## Computed values of mean nearest-neighbour distance and elastic constant C13 for crystals that contain tellurium

Every value in the table below is a calculated one: UPET 0.3.1 was used with PET-OMAD-S to obtain the mean nearest-neighbour distance and elastic constant C13 of 11 crystals that contain tellurium.

| crystal | mean nearest-neighbour distance (Å) | C13 (GPa) |
|---|---|---|
| PdTe (NiAs type) | 2.7876 | 84 |
| MoTe3O12 (R-3) | 1.9450 | 74 |
| HgPtTeSe (P4/mmm) | 2.7916 | 55 |
| Cu2HgGeTe4 (I-42m) | 2.5941 | 44 |
| In2TeS (R-3m) | 2.8919 | 41 |
| ZnCd2Te2Se (P3m1) | 2.6457 | 31 |
| CdHg4Te4Se (R3m) | 2.7680 | 29 |
| MgCdHgTe3 (P3m1) | 2.8020 | 27 |
| MgCd2Te3 (P3m1) | 2.8021 | 27 |
| CdPbTe2 (P3m1) | 2.8846 | 23 |
| KLiTe (P4/nmm) | 3.0559 | 13 |

At one end of the range is KLiTe, whose mean nearest-neighbour distance is largest in the table at 3.0559 Å, and at the other end is MoTe3O12, whose mean nearest-neighbour distance is smallest, at 1.9450 Å. The elastic constant C13 runs against the mean nearest-neighbour distance here. In most pairs of crystals, the one with the larger mean nearest-neighbour distance has the lower elastic constant C13.

PdTe and Cu2HgGeTe4 are an example that does not fit. Although the mean nearest-neighbour distance of PdTe is larger (2.7876 Å, versus 2.5941 Å for Cu2HgGeTe4), its elastic constant C13 is higher (84 GPa, versus 44 GPa). Comparing HgPtTeSe with ZnCd2Te2Se gives another counterexample. The mean nearest-neighbour distance of HgPtTeSe, at 2.7916 Å, is larger than the 2.6457 Å of ZnCd2Te2Se, whereas its elastic constant C13, at 55 GPa, is higher than the 31 GPa found for ZnCd2Te2Se. The mean nearest-neighbour distance of PdTe, 2.7876 Å, is close to the 2.8020 Å of MgCdHgTe3, but the two crystals are clearly apart in elastic constant C13, with 84 GPa and 27 GPa.